The following table gives defect formation energy, maximum gap near the Fermi level and maximum shift of a host atom for 8 point defects in crystals that contain niobium. The values were obtained from PBEsol calculations performed with VASP.

| crystal | crystal structure | defect | defect formation energy (eV) | max. gap near the Fermi level (eV) | max. shift of a host atom (Å) |
|---|---|---|---|---|---|
| NbO2 | I4_1/a | Nb vacancy, cell of 23 atoms | 2.9 | 1.481 | 0.454 |
| Li2TaNbO6 | R3 | Li-on-Nb antisite, cell of 40 atoms | 12.6 | 2.784 | 0.245 |
| ScNbSi2O8 | I-4m2 | Nb-on-Si antisite (site 2 of 2), cell of 36 atoms | 3.3 | 3.036 | 0.181 |
| LaYNb2O8 | C2 | Li interstitial, cell of 25 atoms | 0.6 | 3.404 | 0.172 |
| Li2NbBiO6 | R-3 | Li vacancy, cell of 39 atoms | 5.2 | 1.406 | 0.110 |
| NbCu3S4 | P-43m | Cu-on-Nb antisite, cell of 32 atoms | 4.7 | 1.148 | 0.069 |
| Ba3MgNb2O9 | P-3m1 | O vacancy (next to 2 Nb), cell of 29 atoms | 6.2 | 2.073 | 0.068 |
| Ta3NbO10 | Pm | Nb-on-Ta antisite (site 3 of 3), cell of 28 atoms | 0.5 | 1.744 | 0.027 |

Comparing maximum shift of a host atom with defect formation energy across the table reveals no clear trend. The defect formation energy ranges from 0.5 eV for the Nb-on-Ta antisite in Ta3NbO10 to 12.6 eV for the Li-on-Nb antisite in Li2TaNbO6. Only neutral defects are treated here, and the energies assume exchange of atoms with the pure elements.